This section collects the ionisation energy and minimum direct gap of 9 sheets that contain sulfur. Every value was obtained from LDA calculations carried out in PySCF. The crystal structures used here had been relaxed beforehand with rev-vdW-DF2.

```
crystal            form  ionisation energy (eV)  minimum direct gap (eV)
PbSnS2         2 layers                   4.312                     1.26
Sn4TeSe2S      2 layers                   4.402                     0.54
Ge2SeS     single layer                   5.089                     1.31
PtSnSe2S2      2 layers                   5.555                     1.05
MoS2           4 layers                   5.570                     1.71
PdPtSe2S2      2 layers                   5.128                     1.07
Ge2Sb2S5   single layer                   5.595                     0.72
Sn2SeS     single layer                   4.823                     1.14
WS2            3 layers                   5.382                     1.84
```

Among all entries, the largest minimum direct gap is found for WS2 and the smallest minimum direct gap for Sn4TeSe2S, with values of 1.84 eV and 0.54 eV respectively. Neither a rising nor a falling tendency of the ionisation energy with the minimum direct gap can be made out in these data. Averaged over the 5 crystals that contain selenium, the minimum direct gap is 1.02 eV, compared with 1.38 eV for the others.